Volume per atom, entropy at 298 K, shear modulus and density for a set of crystals of three elements

This table covers 18 crystals of three elements. For each, it gives the volume per atom, entropy at 298 K, shear modulus and density, calculated with PET-OMAD-S in UPET.

| crystal | volume per atom (Å³) | entropy at 298 K (J/(K·mol of atoms)) | shear modulus (GPa) | density (g/cm³) |
|---|---|---|---|---|
| Rb4Br3Cl (Pm-3m) | 38.917 | 53 | 7.4 | 3.291 |
| In3SbAs2 (I-4m2) | 30.296 | 41 | 21.8 | 5.628 |
| AlIn3Sb4 (P-43m) | 33.078 | 41 | 21.8 | 5.387 |
| CdCO3 (R-3c) | 11.434 | 20 | 35.6 | 5.008 |
| ZnGeO3 (R-3) | 9.914 | 18 | 53.4 | 6.231 |
| KMgP (P4/nmm) | 24.505 | 31 | 20.3 | 2.132 |
| Al3Co2Rh (P-3m1) | 11.924 | 23 | 98.5 | 7.003 |
| LiScAl6 (Fm-3m) | 16.575 | 24 | 53.0 | 2.677 |
| Ga4As3P (P-43m) | 22.021 | 32 | 38.8 | 5.039 |
| LaRu2Si2 (I4/mmm) | 17.380 | 29 | 64.8 | 7.590 |
| GaIn2P3 (I-4m2) | 23.569 | 31 | 34.2 | 4.606 |
| Zr3TaC4 (Pm-3m) | 12.168 | 18 | 159.4 | 8.575 |
| BeSnAs2 (I-42d) | 21.919 | 30 | 36.3 | 5.257 |
| Ga2HgSe4 (I-4) | 25.294 | 40 | 19.4 | 6.152 |
| ZrCoBi (half-Heusler) | 19.268 | 34 | 66.0 | 10.317 |
| GaAlSb2 (I-42d) | 28.824 | 36 | 28.1 | 4.900 |
| ZnBeS2 (R3m) | 16.670 | 22 | 44.0 | 3.449 |
| Ba4SeS3 (Pm-3m) | 32.790 | 42 | 23.4 | 4.586 |

- On average, the entropy at 298 K is 39 J/(K·mol of atoms) for the 3 crystals that contain antimony. For the rest, it is 30 J/(K·mol of atoms).
- Volume per atom and entropy at 298 K mostly rise together. A larger volume per atom usually comes with a higher entropy at 298 K.
- An exception is KMgP. Its volume per atom of 24.505 Å³ is larger than the 19.268 Å³ of ZrCoBi. Its entropy at 298 K of 31 J/(K·mol of atoms) is lower than the 34 J/(K·mol of atoms) of ZrCoBi.